**Calculated density and lattice thermal conductivity at 300 K of crystals of space group I-4m2**

The table below summarises the density and lattice thermal conductivity at 300 K of 9 crystals of space group I-4m2. All values were obtained from PBEsol calculations performed in VASP 6.6.1.

```
crystal      density (g/cm³)  lattice thermal conductivity at 300 K (W/(m K))
B3PN2                  3.330                                              198
Be8Se5S3               3.685                                               61
Ga2BAs3                5.349                                               29
Ga3SbP2                4.793                                               21
AlGa2In2Sb5            5.374                                               11
AlIn2Sb3               5.255                                               10
GaIn2Sb3               5.646                                                9
ZnCd2Se3               5.571                                                6
Cd3Te2S                5.606                                                4
```

The lattice thermal conductivity at 300 K and the density broadly move in opposite directions: where the former is higher, the latter is usually lower. One exception is Ga2BAs3 relative to Ga3SbP2. The lattice thermal conductivity at 300 K is 29 W/(m K) for Ga2BAs3 and 21 W/(m K) for Ga3SbP2, but the density of Ga2BAs3, 5.349 g/cm³, is higher than the 4.793 g/cm³ of Ga3SbP2. Of the crystals considered, GaIn2Sb3 has the highest density, at 5.646 g/cm³, whereas B3PN2 has the lowest, at 3.330 g/cm³.